### Entropy at 298 K, bulk modulus and basal-plane product of resistivity and mean free path of crystals that contain titanium

The following table collects entropy at 298 K, bulk modulus and basal-plane product of resistivity and mean free path for 14 crystals that contain titanium. These are calculated values, obtained with PBEsol using VASP.

```
crystal   structure  entropy at 298 K (J/(K·mol of atoms))  bulk modulus (GPa)  basal-plane product of resistivity and mean free path (×10⁻¹⁶ Ω m²)
TiW2         I4/mmm                                   31.8               229.3                                                                  5.4
TiAl          P-3m1                                   28.0               108.3                                                                  8.4
TiAlCu         I4mm                                   27.9               132.8                                                                 13.5
TiRu      CsCl type                                   26.1               234.4                                                                 14.4
TiFe      CsCl type                                   24.1               211.1                                                                 19.3
TiAl3        I4/mmm                                   22.4               111.6                                                                 14.2
Hf2TiN3       P-3m1                                   19.9               285.0                                                                  7.3
HfTi2N3      I4/mmm                                   18.0               285.8                                                                  6.0
TiTaCN       P4/mmm                                   17.9               320.8                                                                  7.2
Hf2TiC2N      P-3m1                                   17.8               264.1                                                                 12.4
ZrTiN2        P-6m2                                   15.6               271.6                                                                 23.0
Ti2VCN2      I4/mmm                                   15.2               301.7                                                                  6.2
TiWN2         P-6m2                                   14.4               340.9                                                                 27.2
TiC       rock salt                                   12.1               266.6                                                                 23.8
```

Crystals with a higher bulk modulus tend to have a lower entropy at 298 K. TiTaCN and TiC are one example that goes against this tendency. TiTaCN has the higher bulk modulus (320.8 GPa against 266.6 GPa), but its entropy at 298 K is higher: 17.9 J/(K·mol of atoms) against 12.1 J/(K·mol of atoms). TiW2 and TiAl3 also go against the tendency. TiW2 has the higher bulk modulus of the two, 229.3 GPa compared with 111.6 GPa, but its entropy at 298 K of 31.8 J/(K·mol of atoms) is higher than the 22.4 J/(K·mol of atoms) of TiAl3. The 7 crystals that contain nitrogen have a mean entropy at 298 K of 17.0 J/(K·mol of atoms), while the others average 24.6 J/(K·mol of atoms).